All values in the table were calculated with r2SCAN using GPAW. They cover the gap between filled and empty levels and maximum atomic spin moment of 15 point defects in crystals that contain silicon.

\begin{tabular}{lrrrr}
\hline
crystal & crystal structure & defect & gap between filled and empty levels (eV) & max. spin moment of an atom (μB) \\
\hline
Ge2SiN4 & I-42d & B-doped, cell of 28 atoms & 0.000 & 0.053 \\
HfSiC2 & P3m1 & P-doped, cell of 32 atoms & 0.041 & 0.099 \\
Si7Sn & P-43m & Sn vacancy, cell of 31 atoms & 0.000 & 0.141 \\
SiGe5N8 & Pm & 20\% In & 0.000 & 0.142 \\
Si2N2O & Cmc2\_1 & B-doped, cell of 30 atoms & 0.203 & 0.149 \\
Si5GeN8 & I-4 & N vacancy (next to 1 Ge and 2 Si), cell of 27 atoms & 0.840 & 0.183 \\
MgSiAs2O8 & Amm2 & H interstitial, cell of 25 atoms & 0.789 & 0.195 \\
Si & Cmcm & Si vacancy (site 2 of 3), cell of 35 atoms & 0.000 & 0.200 \\
Si2GeN4 & R3m & C-doped, cell of 28 atoms & 0.000 & 0.218 \\
SiS2 & I-42d & Li-doped, cell of 24 atoms & 0.992 & 0.288 \\
HfSiO4 & I4\_1/amd & Na-doped, cell of 36 atoms & 0.000 & 0.316 \\
Si3SnO8 & Cmmm & Si vacancy (site 2 of 2), cell of 23 atoms & 0.000 & 0.420 \\
Zr3SiO8 & P-43m & Zr vacancy, cell of 47 atoms & 0.950 & 0.478 \\
SiGe & zinc blende & Re-doped, cell of 54 atoms & 0.000 & 0.726 \\
TiSiC2 & P3m1 & Fe-doped, cell of 48 atoms & 0.000 & 3.037 \\
\hline
\end{tabular}

The maximum atomic spin moment ranges from 0.053 μB for B-doped Ge2SiN4 to 3.037 μB for Fe-doped TiSiC2. Gap between filled and empty levels and maximum atomic spin moment show no consistent trend with respect to each other here.